Values of Debye temperature and volume per atom for crystals of space group Pmm2

The table lists the Debye temperature and volume per atom of 14 crystals of space group Pmm2, calculated with PET-MAD-S 1.6 in UPET.

```
crystal      elastic Debye temperature (K)  volume per atom (Å³)
VWC2                                   700                  9.86
Cu2AgPt                                261                 14.06
Al2B4AsP5                              723                 14.58
Ti3WSi4                                427                 14.63
ZrWS2                                  372                 15.92
GaBAsP                                 519                 16.71
InBAsP                                 372                 18.92
Al5GaSb2As4                            330                 24.92
GaIn5SbP5                              275                 26.09
Si5Ge2Sn5                              294                 26.41
Cd2Hg2SeS3                             165                 26.62
In4As3P                                239                 27.71
ZnHgTeSe                               175                 28.84
Al4BiSb3                               252                 30.21
```

The Debye temperature is highest for Al2B4AsP5 and lowest for Cd2Hg2SeS3, at 723 K and 165 K respectively. A larger volume per atom mostly goes with a lower Debye temperature in these crystals.

An exception is InBAsP: its volume per atom is larger than that of Cu2AgPt (18.92 Å³ against 14.06 Å³), yet its Debye temperature is higher (372 K against 261 K). Although Al2B4AsP5 and Ti3WSi4 nearly agree in volume per atom, at 14.58 Å³ and 14.63 Å³, their values of Debye temperature are distinct: 723 K and 427 K. Crystals that contain boron (3 in the table) average 538 K in Debye temperature, against 317 K for the others.

Whether each of these crystals can actually be made is not determined by such calculations, and some are known only on paper.